# Calculated density of states near the Fermi level and mean nearest-neighbour distance of films with (0001) faces

For each of 10 films with (0001) faces, the table shows the density of states near the Fermi level and mean nearest-neighbour distance. These are calculated values (PBE, GPAW).

```
crystal	crystal structure	film	DOS within 0.2 eV of the Fermi level (states/eV per atom)	mean nearest-neighbour distance (Å)
NbInC2(0001)	–	9 Å, In at the surface	0.19	2.16
Ga3Ni2(0001)	P-3m1	14.8 Å	0.28	2.46
Ag(0001)	–	14 Å, Ag at the surface	0.31	2.92
Cu(0001)	hcp	6.4 Å	0.36	2.56
MgTl2(0001)	–	7 Å, Tl at the surface	0.45	2.96
Mg7In2Au3(0001)	–	13 Å, In at the surface	0.51	2.80
Ru3Mo2(0001)	–	11 Å, Mo at the surface	1.16	2.66
Pd(0001)	hcp	13.7 Å	2.38	2.77
Lu(0001)	hcp	5.5 Å	2.75	3.30
Sc(0001)	hcp	5.2 Å	3.00	3.04
```

On the whole, the density of states near the Fermi level and the mean nearest-neighbour distance rise together, though not in every case. Ru3Mo2(0001) and Ag(0001) are an exception. Ru3Mo2(0001) has a higher density of states near the Fermi level than Ag(0001) (1.16 states/eV per atom and 0.31 states/eV per atom), but a smaller mean nearest-neighbour distance (2.66 Å and 2.92 Å). Of all entries, Lu(0001) has the largest mean nearest-neighbour distance (3.30 Å) and NbInC2(0001) the smallest mean nearest-neighbour distance (2.16 Å).